### Calculated volume per atom and density for crystals that contain tungsten

Calculated values of the volume per atom and density for 16 crystals that contain tungsten are collected in the table. The calculations used PBE+D3(BJ) in GPAW 26.7.0.

| crystal | structure | volume per atom (Å³) | density (g/cm³) |
|---|---|---|---|
| TaWTe2S2 | P-6m2 | 21.081 | 8.981 |
| W2SeS3 | P-3m1 | 17.977 | 8.357 |
| Nb2W2TeSe7 | P3m1 | 20.894 | 8.172 |
| ZrWS4 | P-6m2 | 19.283 | 5.788 |
| HfTi2WS8 | P-6m2 | 18.852 | 5.245 |
| TaW3S8 | Pmm2 | 17.652 | 7.753 |
| PtW3S8 | P-6m2 | 17.638 | 7.870 |
| NbWSe2S2 | P3m1 | 19.137 | 7.213 |
| TaW3Se4S4 | P-6m2 | 18.876 | 8.626 |
| VW3Se4S4 | P-6m2 | 18.294 | 7.917 |
| NbWSn2S8 | Pmm2 | 20.570 | 5.184 |
| WS3 | P4/ncc | 23.394 | 4.969 |
| W3SeS5 | Cm | 17.797 | 8.198 |
| NbW3Se4S4 | P-6m2 | 18.802 | 8.011 |
| W2Mo2Se5S3 | Pm | 18.878 | 7.701 |
| TaWTe4 | Cm | 24.652 | 9.825 |

No clear connection between volume per atom and density appears among the crystals listed. For any crystal, density in g/cm³ = 1.6605 × (mean atomic mass in u) / (volume per atom in Å³). The series VW3Se4S4 7.917 g/cm³, NbW3Se4S4 8.011 g/cm³, TaW3Se4S4 8.626 g/cm³ replaces one element by the next in its group, and each step raises the density.